**Calculated elastic constant C12 and maximum zone-centre phonon frequency without LO shift for crystals of three elements**

What follows is a table of 13 crystals of three elements with their elastic constant C12 and maximum zone-centre phonon frequency without LO shift. None of the values is measured. All were calculated at the PBE level using VASP.

```
crystal,C12 (GPa),"max. phonon at Γ, no LO shift (cm⁻¹)"
LaH2Cl (P6/mmm),26.3,1097
TiSiO4 (F-43m),99.8,1053
GeSnO4 (F-43m),83.1,988
Si3SnC4 (P3m1),91.7,877
SiGe5N8 (F-43m),152.8,826
GaAgO2 (P3m1),68.1,690
InCuO2 (R-3m),68.5,626
Li2AlAg (Heusler),41.5,387
TiTaCu2 (Heusler),151.3,224
MgZnSe2 (P4/mmm),39.0,215
CuRh2Sn (Heusler),156.0,200
Y4PTe3 (Pm-3m),17.5,195
Hf2NiRu (P4/mmm),115.6,182
```

The maximum zone-centre phonon frequency without LO shift and the elastic constant C12 do not appear to be connected in any evident way here. The maximum zone-centre phonon frequency without LO shift spans from 182 cm⁻¹ for Hf2NiRu up to 1097 cm⁻¹ for LaH2Cl.